**Tabulated density, maximum atomic spin moment and volume per atom for crystals of space group P2/m that contain oxygen**

The table that follows gives calculated values of density, maximum atomic spin moment and volume per atom for 17 crystals of space group P2/m that contain oxygen. All calculations were run in VASP 6.6.1 with PBEsol.

| crystal | density (g/cm³) | max. spin moment of an atom (μB) | volume per atom (Å³) |
|---|---|---|---|
| SrLiFeO3 | 4.309 | 2.6 | 12.742 |
| HfNb2VO8 | 6.554 | 1.9 | 11.469 |
| HfTiW2O8 | 8.837 | 0.3 | 11.307 |
| TiCu3O4 | 5.559 | 0.5 | 11.296 |
| TiTa2VO8 | 7.394 | 1.8 | 11.018 |
| HfTi2VO8 | 5.866 | 0.9 | 10.690 |
| Na3Cr3GeO8 | 4.414 | 2.7 | 10.674 |
| MnNiPd2O4 | 7.624 | 2.7 | 10.631 |
| HfV3O8 | 6.137 | 1.2 | 10.356 |
| NbV3O8 | 5.035 | 1.4 | 10.271 |
| CoNiPd2O4 | 7.980 | 0.6 | 10.261 |
| V3WO8 | 6.368 | 1.3 | 10.097 |
| V3MoO8 | 5.223 | 1.2 | 9.983 |
| FeCoO2 | 6.775 | 3.4 | 8.994 |
| CoNi3O4 | 7.050 | 2.3 | 8.803 |
| Li2CoGeO4 | 4.939 | 2.5 | 8.803 |
| Li2TiCoO4 | 4.485 | 0.9 | 8.546 |

Ordering the crystals by density does not bring any clear order into their values of maximum atomic spin moment.